Table of elastic constant C13 and shear modulus for crystals that contain mercury

Below are 10 crystals that contain mercury. For each, the table gives elastic constant C13 and shear modulus as calculated with rev-vdW-DF2 in VASP.

| crystal | C13 (GPa) | shear modulus (GPa) |
|---|---|---|
| Hg2ICl (I4mm) | 13.55 | 6.48 |
| HgCl (I4/mmm) | 17.95 | 7.46 |
| HgPbS2 (R3m) | 26.68 | 8.89 |
| HgF (I4/mmm) | 44.85 | 14.57 |
| HgGeSe (P3m1) | 17.31 | 7.10 |
| HgSnS2 (R3m) | 21.67 | 7.95 |
| HgI (I4/mmm) | 13.17 | 7.39 |
| HgS (P3_221) | 16.58 | 13.74 |
| HgBr (I4/mmm) | 15.77 | 7.49 |
| HgO (P3_221) | 27.87 | 14.41 |

The highest shear modulus is that of HgF, at 14.57 GPa. The lowest shear modulus is that of Hg2ICl, at 6.48 GPa. There is a tendency here. Crystals with a higher shear modulus usually have a higher elastic constant C13. HgS goes against this: its shear modulus is higher than that of HgCl (13.74 GPa against 7.46 GPa), yet its elastic constant C13 is lower (16.58 GPa against 17.95 GPa).